Comparing elastic constant C11, Young's modulus, bulk modulus and elastic constant C44 across crystals with the fcc structure

The table lists the elastic constant C11, Young's modulus, bulk modulus and elastic constant C44 of 7 crystals with the fcc structure. All values were calculated with PBEsol in VASP.

```
crystal	C11 (GPa)	Young's modulus (GPa)	bulk modulus (GPa)	C44 (GPa)
Cs	2.5	2.2	2.1	1.61
Yb	21.7	26.1	17.1	21.05
Pr	32.3	47.3	23.7	41.54
Gd	50.2	49.2	34.5	27.34
Sc	74.1	65.1	54.0	35.24
Lu	74.8	71.9	47.2	36.04
Cu	205.5	157.7	165.5	92.08
```

- The bulk modulus is highest for Cu, at 165.5 GPa. It is lowest for Cs, at 2.1 GPa.
- Crystals with a higher elastic constant C11 mostly have a higher bulk modulus as well. This is a trend, not a strict rule.
- Compare Lu with Sc. The elastic constant C11 is higher for Lu (74.8 GPa) than for Sc (74.1 GPa). But the bulk modulus of Lu (47.2 GPa) is lower than that of Sc (54.0 GPa).